This table contains 13 crystals that contain bismuth together with their density, bulk modulus and transverse speed of sound. None of the values were taken from elsewhere, since I calculated all of them with MACE-MPA-0 in MACE.

| crystal | structure | density (g/cm³) | bulk modulus (GPa) | transverse speed of sound (km/s) |
|---|---|---|---|---|
| CsRbTl2Bi4O8 | C2 | 6.4 | 14.12 | 0.951 |
| Na2SnBiAsS6 | P3 | 3.9 | 26.70 | 1.579 |
| Bi2SbAs5Te6 | Pm | 6.6 | 29.85 | 1.465 |
| Ba2SrBiP | P4/mmm | 5.0 | 29.90 | 1.643 |
| GeSnBiSb3Te8 | Pm | 6.7 | 37.04 | 1.225 |
| AlInBi2 | R-3m | 8.0 | 42.23 | 1.200 |
| Ni3Sn2Bi2 | Cm | 9.9 | 78.85 | 1.819 |
| NaSn2BiO6 | R3 | 7.0 | 109.33 | 2.860 |
| K2TaBiO6 | Fm-3m | 6.5 | 120.83 | 3.632 |
| YGa2BiO6 | R3 | 7.3 | 123.01 | 2.752 |
| ScGa2BiO6 | R3 | 6.9 | 132.59 | 2.881 |
| KHf2BiO6 | Amm2 | 8.0 | 134.57 | 2.961 |
| Ta4Fe4BiSb3 | P-43m | 12.2 | 217.94 | 2.299 |

Crystals with a higher density mostly have a higher bulk modulus as well, though this is a tendency and not a strict rule. For Ni3Sn2Bi2 and ScGa2BiO6, the relation is reversed. The density of Ni3Sn2Bi2 is higher (9.9 g/cm³ against 6.9 g/cm³), but its bulk modulus is lower (78.85 GPa against 132.59 GPa).